This table holds the work function, mean nearest-neighbour distance, surface energy and density of states near the Fermi level of 11 films that contain zirconium, calculated with PBEsol in the unnamed code.

| crystal | crystal structure | film | work function (eV) | mean nearest-neighbour distance (Å) | surface energy (J/m²) | DOS within 0.2 eV of the Fermi level (states/eV per atom) |
|---|---|---|---|---|---|---|
| LuZr(010) | Cm | 6.6 Å | 3.1 | 3.06 | 1.47 | 1.29 |
| Zr2S(11-20) | CdI2 type | 3.5 Å | 3.7 | 2.56 | 1.75 | 1.76 |
| Zr2Cu(110) | C2/m | 6.0 Å | 3.5 | 2.62 | 1.85 | 1.03 |
| ZrTiCoSi2(100) | I-4m2 | 3.8 Å | 3.7 | 2.41 | 1.87 | 0.95 |
| Zr2Ga(101) | I4/mcm | 10.5 Å | 3.7 | 2.77 | 1.88 | 1.02 |
| Zr2Fe(101) | I4/mcm | 4.2 Å | 3.7 | 2.42 | 1.88 | 1.25 |
| ZrHfSn(10-10) | P-62m | 20.0 Å | 3.9 | 2.89 | 1.98 | 0.77 |
| Zr2Ag(001) | I4/mmm | 6.0 Å | 3.8 | 2.94 | 2.43 | 1.78 |
| ZrSi(100) | Pnma | 3.5 Å | 3.1 | 2.55 | 2.55 | 0.92 |
| ZrTiVN3(11-20) | P3m1 | 6.1 Å | 3.2 | 1.99 | 2.56 | 0.53 |
| ZrHf4C5(110) | C2/m | 12.3 Å | 3.7 | 2.20 | 3.83 | 0.19 |

The surface energy ranges from 1.47 J/m² for LuZr(010) to 3.83 J/m² for ZrHf4C5(110). As a rule in this table, a higher surface energy goes together with a lower density of states near the Fermi level. One pair that does not fit is Zr2Ag(001) (surface energy 2.43 J/m², density of states near the Fermi level 1.78 states/eV per atom) and Zr2Cu(110) (surface energy 1.85 J/m², density of states near the Fermi level 1.03 states/eV per atom). The surface energy of Zr2Ag(001) is higher, and still its density of states near the Fermi level is higher.